**A table of density of states near the Fermi level and work function for films that contain tantalum**

Here are the density of states near the Fermi level and work function I calculated for 10 films that contain tantalum, using r2SCAN+SOC as implemented in the unnamed plane-wave code. The geometries come from an earlier relaxation with PBEsol, not from these calculations.

| crystal | crystal structure | film | DOS within 0.2 eV of the Fermi level (states/eV per atom) | work function (eV) |
|---|---|---|---|---|
| Ta10Si2C3S5(11-20) | – | 8 Å, Si at the surface | 0.49 | 4.6 |
| HfTa2Si3C6(11-20) | – | 10 Å, Hf at the surface | 0.27 | 3.0 |
| Ta10B3P5C2(11-20) | – | 8 Å, C at the surface | 0.48 | 4.2 |
| Ta2NbSi3C6(11-20) | – | 10 Å, Nb at the surface | 0.21 | 3.9 |
| Ta2Mo2AsP3(010) | Cm | 5.0 Å | 0.72 | 4.6 |
| Ta2AsP(11-20) | P-6m2 | 8.3 Å | 0.38 | 4.3 |
| TaNbAsP(010) | Imm2 | 10.2 Å | 0.48 | 4.7 |
| ScTaC2(11-20) | R-3m | 9.5 Å | 0.22 | 3.6 |
| Ta2RuW(110) | P4/mmm | 11.2 Å | 0.66 | 4.7 |
| TaWSi4(010) | Cmmm | 8.0 Å | 0.34 | 4.3 |

The work function follows the density of states near the Fermi level fairly well, in the sense that crystals whose density of states near the Fermi level is higher mostly have a larger work function too. Not every pair fits, though. HfTa2Si3C6(11-20) has a density of states near the Fermi level of 0.27 states/eV per atom and Ta2NbSi3C6(11-20) one of 0.21 states/eV per atom, so HfTa2Si3C6(11-20) is the one with the higher density of states near the Fermi level, and still its work function of 3.0 eV is smaller than the 3.9 eV of Ta2NbSi3C6(11-20).